All of the numbers in the following table come from calculations with SevenNet-l3i5+D3(BJ), run in SevenNet. They give the minimum optical phonon frequency and lattice parameter a of 8 crystals with the wurtzite structure.

| crystal | min. optical phonon at Γ (cm⁻¹) | a (Å) |
|---|---|---|
| InN | 84.7 | 3.561 |
| AlAs | 72.5 | 4.005 |
| CdS | 34.4 | 4.148 |
| CdTe | 22.4 | 4.611 |
| GaSb | 40.2 | 4.280 |
| GaP | 81.0 | 3.841 |
| ZnO | 88.3 | 3.265 |
| GaAs | 58.9 | 4.008 |

There is a clear inverse trend between the minimum optical phonon frequency and the lattice parameter a. On the whole, the crystals with a higher minimum optical phonon frequency show a smaller lattice parameter a. We should not expect the rule to hold for every pair. For GaSb and CdS, the minimum optical phonon frequency values are 40.2 cm⁻¹ and 34.4 cm⁻¹, so GaSb has the higher one, but the lattice parameter a values are 4.280 Å and 4.148 Å, and the lattice parameter a of GaSb is larger. Reading down the column, we find that the lattice parameter a is largest for CdTe, at 4.611 Å, and smallest for ZnO, at 3.265 Å.